Band gap, lattice parameter c and mean nearest-neighbour distance in a set of crystals of space group C222_1 that contain phosphorus

Using VASP at the PBE level, I obtained the band gap, lattice parameter c and mean nearest-neighbour distance for 10 crystals of space group C222_1 that contain phosphorus, as tabulated below.

| crystal | band gap (eV) | c (Å) | mean nearest-neighbour distance (Å) |
|---|---|---|---|
| In3SbP2 | 0.00 | 6.188 | 2.6356 |
| GaPO4 | 4.41 | 7.069 | 1.5954 |
| AlGa2AsPN | 0.70 | 5.229 | 2.1374 |
| AlPO4 | 5.47 | 7.186 | 1.5725 |
| GaIn2P3 | 0.72 | 5.800 | 2.4593 |
| AlGaBP3 | 1.23 | 5.146 | 2.1345 |
| Ga3Sb2P | 0.18 | 5.970 | 2.5017 |
| Al3As2P | 1.49 | 5.655 | 2.4231 |
| Ga3AsP2 | 1.09 | 5.583 | 2.4021 |
| AlGa2P3 | 1.66 | 5.506 | 2.3814 |

In terms of mean nearest-neighbour distance, In3SbP2 (2.6356 Å) and AlPO4 (1.5725 Å) mark the two ends of the set. Crystals with a larger mean nearest-neighbour distance tend to have a smaller band gap. An exception: Al3As2P has a larger mean nearest-neighbour distance than AlGa2AsPN (2.4231 Å against 2.1374 Å), yet its band gap of 1.49 eV is larger than the 0.70 eV of AlGa2AsPN. The tendency fails as well for AlGa2P3 against AlGaBP3: the mean nearest-neighbour distance is larger for AlGa2P3 (2.3814 Å vs. 2.1345 Å), but the band gap of AlGa2P3 is larger (1.66 eV vs. 1.23 eV).

I note that PBE typically underestimates band gaps relative to measurement.